This table holds calculated electron affinity, ionisation energy, minimum direct gap and mean nearest-neighbour distance for 9 films with (0001) faces. The method is PBEsol, the program GPAW 26.7.0.

| crystal | crystal structure | film | electron affinity (eV) | ionisation energy (eV) | minimum direct gap (eV) | mean nearest-neighbour distance (Å) |
|---|---|---|---|---|---|---|
| Ga2Se3(0001) | R-3c | 8.8 Å | 5.446 | 5.927 | 0.72 | 2.5555 |
| Na3Bi(0001) | P6_3/mmc | 4.8 Å | 2.570 | 2.785 | 0.21 | 3.1003 |
| Ge3N4(0001) | – | 8 Å, N at the surface | 5.243 | 6.000 | 0.76 | 1.8121 |
| YOF(0001) | R-3m | 6.3 Å | 1.624 | 6.422 | 5.18 | 2.2672 |
| RbMo3Te3(0001) | P6_3/m | 9.1 Å | 4.084 | 4.308 | 0.23 | 2.7932 |
| Na3P(0001) | P6_3/mmc | 4.4 Å | 2.117 | 2.603 | 0.49 | 2.8748 |
| Te(0001) | – | 12 Å, Te at the surface | 5.096 | 5.264 | 0.53 | 3.0425 |
| TiZnO3(0001) | R-3 | 18.4 Å | 3.379 | 6.475 | 3.11 | 1.8974 |
| GaAs(0001) | R-3m | 6.7 Å | 3.914 | 4.501 | 1.08 | 2.3968 |

Na3Bi(0001) has the largest mean nearest-neighbour distance, 3.1003 Å, and Ge3N4(0001) the smallest, 1.8121 Å. Crystals with a larger mean nearest-neighbour distance mostly have a smaller minimum direct gap. YOF(0001) and Ge3N4(0001) run against this: YOF(0001) has the larger mean nearest-neighbour distance (2.2672 Å against 1.8121 Å), yet its minimum direct gap is larger (5.18 eV against 0.76 eV).